This table covers 13 crystals of space group R-3. Their band gaps were calculated in VASP at the PW91 level. Prior to these calculations, each structure was relaxed using PBEsol. Mean atomic masses come from the chemical formulas, not from the calculations.

```
crystal     mean atomic mass (u)  band gap (eV)
Li8VO6                     13.50          0.000
TiMnO3                     30.16          1.127
TiZnO3                     32.25          3.007
Li2NbSbO6                  32.45          2.879
CdPtH6                     39.19          0.960
InAgGe2O6                  46.39          1.123
GaInO3                     46.51          1.833
TlAgGe2O6                  55.35          0.495
TaNbAg2O6                  58.56          1.435
Zr3CN                      59.94          0.000
CdPtCl6                    65.02          1.422
SiSnPb2O6                  65.72          1.500
Ba8ZrHfO12                 70.92          3.247
```

Here the band gap does not follow the mean atomic mass in any obvious way.